Density and mean nearest-neighbour distance of crystals of space group Pm

For each of 10 crystals of space group Pm, density and mean nearest-neighbour distance are given. These were obtained with PBEsol, run in GPAW.

```
crystal        density (g/cm³)  mean nearest-neighbour distance (Å)
Sr4Ca4GeSn3               3.96                               3.2026
Ge2TeSe                   6.05                               2.6845
Cu3AgPt2                 13.98                               2.5937
Al3Ga5Sb6As2              4.99                               2.5687
Al2Ga3InAs6               4.81                               2.4692
BaSr2PbHF7                5.28                               2.4311
Ni3PdGe4                  8.60                               2.3633
Ni3Pd2PtSiGe2            10.59                               2.3575
Ni8SiGe7                  8.05                               2.3176
Al2B2P3N                  2.80                               1.8824
```

No clear relation between the mean nearest-neighbour distance and the density is seen in this table. The largest mean nearest-neighbour distance is found for Sr4Ca4GeSn3 (3.2026 Å), the smallest for Al2B2P3N (1.8824 Å). A close match in mean nearest-neighbour distance is found for Cu3AgPt2 and Al3Ga5Sb6As2, at 2.5937 Å and 2.5687 Å. In density they are clearly apart, at 13.98 g/cm³ and 4.99 g/cm³.